# Calculated mean nearest-neighbour distance and density of crystals that contain molybdenum

For 15 crystals that contain molybdenum I ran PET-OMAD-S calculations in UPET. The table shows the resulting mean nearest-neighbour distance and density. The mean atomic mass in the table is taken from the formula and is not a calculation result.

| crystal | mean nearest-neighbour distance (Å) | density (g/cm³) | mean atomic mass (u) |
|---|---|---|---|
| ZrMoO6 (Pmm2) | 1.889 | 3.799 | 35.4 |
| Li2HfMoO6 (R3) | 1.936 | 6.059 | 38.4 |
| MoB2 (P6/mmm) | 1.960 | 7.540 | 39.2 |
| TiMoSi4 (C2/m) | 2.609 | 5.232 | 42.7 |
| WMoTeO9 (Amm2) | 1.877 | 5.441 | 45.9 |
| TiRuMo2N2 (Imm2) | 2.067 | 8.874 | 61.5 |
| TiVMo (Imma) | 2.653 | 6.975 | 64.9 |
| HfMoC (R3m) | 2.154 | 11.432 | 95.5 |
| Ta2WMoP4 (Pmm2) | 2.466 | 10.772 | 95.7 |
| TaMo5 (P4/mmm) | 2.717 | 11.672 | 110.1 |
| Al2W3Mo3 (R32) | 2.540 | 12.330 | 111.7 |
| WMo2 (Fmmm) | 2.715 | 13.447 | 125.2 |
| TaWMo3 (Cm) | 2.715 | 13.706 | 130.5 |
| W3Mo4 (R3m) | 2.716 | 14.318 | 133.6 |
| MoPb2 (P6_222) | 2.944 | 13.000 | 170.1 |

I see a tendency for a higher mean atomic mass to come with a larger mean nearest-neighbour distance, with a few entries that don't follow it. One case that doesn't fit is HfMoC compared with TiMoSi4. The mean atomic mass of HfMoC is 95.5 u and that of TiMoSi4 is 42.7 u, but the mean nearest-neighbour distance of HfMoC (2.154 Å) is smaller than the 2.609 Å of TiMoSi4.

Another exception is TaWMo3: its mean atomic mass is higher than that of TaMo5 (130.5 u against 110.1 u), yet its mean nearest-neighbour distance is smaller (2.715 Å against 2.717 Å). MoPb2 has the largest mean nearest-neighbour distance in the table at 2.944 Å, and WMoTeO9 has the smallest mean nearest-neighbour distance at 1.877 Å.